### Calculated volume per atom, density and band gap of crystals that contain cadmium

Listed here are volume per atom, density and band gap for 8 crystals that contain cadmium. The values were obtained from calculations with PBE in VASP.

| crystal | volume per atom (Å³) | density (g/cm³) | band gap (eV) |
|---|---|---|---|
| BaCdCl4 (I-42m) | 32.6 | 3.322 | 3.7 |
| Mg2CdSe3 (P-3m1) | 21.9 | 5.020 | 0.9 |
| CdSe (Pmmm) | 31.1 | 5.117 | 0.0 |
| Cd2S (Cmmm) | 27.6 | 5.148 | 0.1 |
| Zn2CdSe3 (P-4m2) | 23.4 | 5.671 | 0.0 |
| MgCd2O3 (P-3m1) | 12.5 | 6.594 | 0.6 |
| MnCd2 (fluorite) | 22.8 | 6.795 | 0.0 |
| Cd2Te (CdI2 type) | 28.6 | 6.825 | 0.0 |

In general, the density is lower where the band gap is larger. One exception is given by MgCd2O3 and CdSe, with values of band gap of 0.6 eV and 0.0 eV and values of density of 6.594 g/cm³ and 5.117 g/cm³. Here the crystal with the larger band gap, MgCd2O3, has the higher density.

Measured band gaps are usually larger than those calculated with PBE. PBE usually gives volumes slightly larger than measured, and so densities slightly too low.